Calculated bulk modulus and lattice parameter a for crystals of space group Pa-3

Each row is one of 9 crystals of space group Pa-3, with its calculated bulk modulus and lattice parameter a. The method was LDA, and the program was CP2K 2026.2.

| crystal | bulk modulus (GPa) | a (Å) |
|---|---|---|
| AlSb | 56.17 | 7.45 |
| InAs | 59.10 | 7.37 |
| AlAs | 73.56 | 6.89 |
| GaAs | 70.97 | 6.88 |
| HgSe2 | 59.71 | 6.64 |
| CdSe2 | 63.69 | 6.56 |
| NiTe2 | 96.61 | 6.31 |
| ZnSe2 | 74.96 | 6.20 |
| GeS2 | 89.53 | 5.91 |

No crystal in the table exceeds NiTe2 in bulk modulus, at 96.61 GPa. None falls below AlSb, at 56.17 GPa. Crystals with a higher bulk modulus tend to have a smaller lattice parameter a. AlAs and HgSe2 go against this. AlAs has the higher bulk modulus (73.56 GPa against 59.71 GPa) but the larger lattice parameter a (6.89 Å against 6.64 Å). Down one group of the periodic table: ZnSe2 74.96 GPa, CdSe2 63.69 GPa, HgSe2 59.71 GPa. The bulk modulus falls at each step.